Calculated electron affinity, minimum direct gap and ionisation energy of films with (11-20) faces

The table lists the electron affinity, minimum direct gap and ionisation energy of 10 films with (11-20) faces. All values were calculated with LDA in VASP 6.6.1. r2SCAN was used for the preceding structure relaxation.

```
crystal           crystal structure    film  electron affinity (eV)  minimum direct gap (eV)  ionisation energy (eV)
Al4GaAsP4(11-20)                R3m   5.8 Å                     5.3                      0.4                    5.68
MgCdSe2(11-20)                 R-3m   7.9 Å                     4.9                      0.5                    5.32
SrGaSiH(11-20)                 P3m1   8.3 Å                     3.6                      0.7                    4.09
B3AsP2(11-20)                  P3m1   9.8 Å                     5.2                      0.8                    5.59
InCdSbS(11-20)                  R3m   6.6 Å                     4.3                      1.1                    5.34
Al2SbP(11-20)                  P3m1  10.2 Å                     4.2                      1.2                    5.15
Mg4Se3S(11-20)                P-6m2   6.7 Å                     3.6                      2.2                    5.72
MgCdTe2(11-20)                 P3m1   4.6 Å                     3.5                      2.5                    6.02
Li2TaNbO6(11-20)                R-3  10.3 Å                     4.2                      3.1                    7.31
Al2O3(11-20)                    R3m   9.0 Å                     3.6                      3.5                    6.98
```

The ionisation energy and the minimum direct gap tend to rise together. Some crystals do not follow this. Compare Al4GaAsP4(11-20) with Al2SbP(11-20). The ionisation energy of Al4GaAsP4(11-20) is higher, at 5.68 eV versus 5.15 eV. Its minimum direct gap, at 0.4 eV versus 1.2 eV, is smaller all the same.

A similar ionisation energy does not mean a similar minimum direct gap. Al4GaAsP4(11-20) has 5.68 eV and 0.4 eV, while Mg4Se3S(11-20) has 5.72 eV and 2.2 eV. Split the table into the 3 crystals that contain phosphorus and the rest. The mean minimum direct gap is 0.8 eV for the first group and 1.9 eV for the second.